# Formation energy, mean nearest-neighbour distance and band gap for a set of crystals of space group Fm-3m that contain fluorine

Below are 12 crystals of space group Fm-3m that contain fluorine with their formation energy, mean nearest-neighbour distance and band gap, all calculated with r2SCAN using VASP 6.6.1.

```
crystal,formation energy (eV/atom),mean nearest-neighbour distance (Å),band gap (eV)
Cs7KF8,-2.868,2.9245,6.1
K2TeBrF6,-2.126,2.3920,0.0
Cs2KAgF6,-2.322,2.3648,0.0
RbIn2MoF6,-2.290,2.3491,0.6
Cs2NaAgF6,-2.325,2.3284,0.0
KIn2MoF6,-2.333,2.3220,0.9
K3MoF6,-2.880,2.3157,2.3
Rb2NaScF6,-3.609,2.2483,7.8
In2SnF6,-2.299,2.2219,3.5
Na3ScF6,-3.420,2.1991,6.6
Rb2GeF6,-3.006,2.0800,7.2
TiSnF6,-3.175,1.9430,2.7
```

As a tendency, the band gap is smaller where the formation energy is higher. In2SnF6 and KIn2MoF6 go against it. Although the formation energy of In2SnF6 (-2.299 eV/atom) is higher than that of KIn2MoF6 (-2.333 eV/atom), its band gap (3.5 eV) is larger than the 0.9 eV of KIn2MoF6. The formation energy ranges from -3.609 eV/atom for Rb2NaScF6 to -2.126 eV/atom for K2TeBrF6. For the 3 crystals that contain indium, the mean formation energy is -2.307 eV/atom. For the rest it is -2.859 eV/atom. Cs2NaAgF6 and In2SnF6 nearly match in formation energy (-2.325 eV/atom, -2.299 eV/atom). In band gap they clearly do not (0.0 eV, 3.5 eV).